### Crystals that contain scandium: band gap and effective electron mass

Table contents: band gap and effective electron mass of 7 crystals that contain scandium, from PBE calculations performed with Quantum ESPRESSO. Geometries were taken from a preceding PBEsol relaxation.

```
crystal           band gap (eV)  electron mass (mₑ)
LaScO3 (P3m1)              3.60                 1.1
ScAlO3 (I4/mcm)            2.78                 1.2
ScAlIn2O6 (R3)             2.65                 0.3
Sc2AlInN4 (Cm)             1.34                 0.5
ScAlN2 (Pm)                0.77                 0.3
Sc3InN4 (R-3m)             0.67                 0.4
Sc2GaN3 (I4/mmm)           0.43                 0.3
```

The data show a general trend of band gap rising with effective electron mass. Sc3InN4 deviates from this trend: its effective electron mass (0.4 mₑ) exceeds that of ScAlIn2O6 (0.3 mₑ), yet its band gap (0.67 eV) is smaller than that of ScAlIn2O6 (2.65 eV).

The 3 crystals that contain oxygen have a mean band gap of 3.01 eV, against 0.80 eV for the remainder. The largest band gap is found for LaScO3, the smallest band gap for Sc2GaN3.